Tabulated are calculated density and volume per atom (SevenNet-0, SevenNet) for 13 crystals with the cubic perovskite structure. The mean atomic mass requires no calculation beyond the formula.

```
crystal,mean atomic mass (u),density (g/cm³),volume per atom (Å³)
NdIrO3,77,10.0,12.8
NdCoO3,50,7.6,11.0
BaBiO3,79,7.5,17.4
CaHfO3,53,6.4,13.8
AlInO3,38,6.1,10.3
GeSnO3,48,6.0,13.3
SrNbO3,46,5.6,13.7
BaCuF3,52,5.5,15.4
BaAgF3,60,5.3,19.0
CsCdI3,125,4.7,44.1
CaZrO3,36,4.1,14.4
CsPbCl3,89,3.9,37.8
CaTiO3,27,3.8,11.8
```

Mean atomic mass and volume per atom tend to increase together across the table. Compared with CaZrO3, NdIrO3 has a higher mean atomic mass, 77 u against 36 u, but a smaller volume per atom, 12.8 Å³ against 14.4 Å³. Averaged over the 9 crystals that contain oxygen, the volume per atom is 13.2 Å³. The remaining crystals average 29.1 Å³. The volume per atom is not monotonic down the group (CaTiO3 11.8 Å³, CaZrO3 14.4 Å³, CaHfO3 13.8 Å³). The volume per atom ranges from 10.3 Å³ for AlInO3 to 44.1 Å³ for CsCdI3.